## Crystals of space group P4/mmm that contain nitrogen: density of states near the Fermi level and lattice parameter c

The table that follows gathers 8 crystals of space group P4/mmm that contain nitrogen together with their density of states near the Fermi level and lattice parameter c. The values are not measured but calculated, with LDA as implemented in SIESTA.

| crystal | DOS within 0.2 eV of the Fermi level (states/eV per atom) | c (Å) |
|---|---|---|
| V2CN | 0.61 | 4.08 |
| Mn2GaNiN | 0.59 | 3.77 |
| TiCrN2 | 0.53 | 4.11 |
| TiNbN2 | 0.45 | 4.28 |
| ZrTiN2 | 0.39 | 4.38 |
| ZrHfN2 | 0.29 | 4.51 |
| Zr2CN | 0.25 | 4.59 |
| ScBN2 | 0.15 | 4.16 |

The density of states near the Fermi level ranges from 0.15 states/eV per atom for ScBN2 to 0.61 states/eV per atom for V2CN. There is a tendency, though not a strict one, for the lattice parameter c to decrease as the density of states near the Fermi level increases. Consider ZrTiN2 and ScBN2. The density of states near the Fermi level is 0.39 states/eV per atom for ZrTiN2 and 0.15 states/eV per atom for ScBN2, so ZrTiN2 has the higher density of states near the Fermi level. Its lattice parameter c, however, is larger: 4.38 Å, as against 4.16 Å. The mean density of states near the Fermi level is 0.31 states/eV per atom for the 3 crystals that contain zirconium and 0.47 states/eV per atom for all the others.